### Computed elastic constant C33 and transverse speed of sound for a set of crystals of four elements

Below we give the elastic constant C33 and transverse speed of sound for 14 crystals of four elements, as calculated with PET-OMat-S in UPET 0.3.1.

| crystal | structure | C33 (GPa) | transverse speed of sound (km/s) |
|---|---|---|---|
| Hg5TeSe2S2 | I-4m2 | 50 | 1.4 |
| MgCd4Te4Se | R3m | 60 | 1.6 |
| Mg2Cd2TeSe3 | R3m | 70 | 1.8 |
| MgPb2Te2Se | I4/mmm | 81 | 1.8 |
| Ag6MoSiO8 | R3 | 82 | 1.4 |
| Al3CuAs2S2 | P-4m2 | 100 | 3.3 |
| LiZrSiP | P4/nmm | 125 | 4.4 |
| MnZnSeS | R3m | 131 | 2.1 |
| Ba2TaAlO6 | P4/mmm | 196 | 3.7 |
| Ti2Co2SiGe | P-6 | 250 | 3.6 |
| TiCrMoN3 | P3m1 | 349 | 3.6 |
| TaV2SiC2 | P3m1 | 369 | 4.1 |
| Hf2TiNb2C5 | I4mm | 535 | 4.4 |
| Hf2NbMoN4 | P3m1 | 562 | 3.6 |

A higher elastic constant C33 mostly goes with a higher transverse speed of sound in this set. One exception is Hf2NbMoN4: its elastic constant C33 is higher than that of LiZrSiP (562 GPa against 125 GPa), yet its transverse speed of sound is lower (3.6 km/s against 4.4 km/s).

We split the table into the 3 crystals that contain titanium and the others. Their mean elastic constant C33 is 378 GPa and 166 GPa, respectively. The table spans elastic constant C33 values between 50 GPa, for Hg5TeSe2S2, and 562 GPa, for Hf2NbMoN4.